Results for crystals that contain nitrogen: minimum direct gap, formation energy and density

We calculated the minimum direct gap, formation energy and density of 12 crystals that contain nitrogen with PBEsol, running VASP, and the values are set out in the table below. It should be kept in mind that some of these crystals existed only on paper, and calculations of this kind did not establish whether each could be made.

| crystal | structure | minimum direct gap (eV) | formation energy (eV/atom) | density (g/cm³) |
|---|---|---|---|---|
| AlSiCN | P3m1 | 4.10 | −0.862 | 3.228 |
| Al7GaN8 | Pmm2 | 3.14 | −1.387 | 3.632 |
| LuScC3N6 | Cm | 2.25 | −0.788 | 4.541 |
| Si6Ge3Sn3N16 | P1 | 2.62 | −0.580 | 4.656 |
| AlCuBrN | I2_12_12_1 | 0.84 | −0.585 | 4.723 |
| Mo2Sn2N5F5 | Pm | 0.44 | −0.946 | 4.774 |
| GaB2N3 | Imm2 | 3.07 | −0.923 | 4.984 |
| SrSn6N8 | Imm2 | 1.63 | 0.059 | 5.490 |
| ScGa5N6 | P3m1 | 2.04 | −0.778 | 5.585 |
| Sc2GaIn2N5 | Cm | 1.90 | −0.757 | 6.671 |
| HfSn5N8 | I-4 | 0.36 | −0.091 | 7.011 |
| ScGaIn4N6 | C2/m | 0.47 | −0.244 | 7.682 |

In most cases, a crystal with a higher density than another had a smaller minimum direct gap. This did not hold for Sc2GaIn2N5 and Mo2Sn2N5F5. The density of Sc2GaIn2N5 was higher (6.671 g/cm³ against 4.774 g/cm³), while its minimum direct gap was larger (1.90 eV against 0.44 eV). The crystals Si6Ge3Sn3N16 and AlCuBrN had nearly the same density, 4.656 g/cm³ and 4.723 g/cm³, but clearly different values of the minimum direct gap: 2.62 eV and 0.84 eV.